The following table presents the volume per atom, elastic constant C12 and transverse speed of sound of 8 crystals of space group P-3m1, as calculated with PET-MAD-S 1.6 using UPET. The mean atomic mass follows from the formula of each compound and is included for reference, not as a calculated result.

| crystal | volume per atom (Å³) | mean atomic mass (u) | C12 (GPa) | transverse speed of sound (km/s) |
|---|---|---|---|---|
| Pb3SeS2 | 27.675 | 127.45 | 30.9 | 1.83 |
| Cs2TiWCl6 | 26.637 | 71.02 | 11.5 | 1.78 |
| GeSn2S3 | 23.073 | 67.70 | 29.6 | 2.56 |
| AlCu2Ag | 13.949 | 65.49 | 94.2 | 2.48 |
| Zr6CN5 | 12.322 | 52.45 | 110.4 | 4.46 |
| P3Se2S | 18.006 | 47.15 | 66.2 | 2.27 |
| Al6Cu2Ru | 16.234 | 43.34 | 79.7 | 3.31 |
| Sc2InN3 | 11.695 | 41.13 | 101.7 | 4.70 |

A higher transverse speed of sound is, for the most part, accompanied by a smaller volume per atom. One deviation concerns Pb3SeS2 and Cs2TiWCl6. The transverse speed of sound is higher for Pb3SeS2, at 1.83 km/s against 1.78 km/s, but the volume per atom of Pb3SeS2, 27.675 Å³, is larger than that of Cs2TiWCl6, 26.637 Å³. On average, the transverse speed of sound is 2.22 km/s for the 3 crystals that contain sulfur and 3.35 km/s for the others.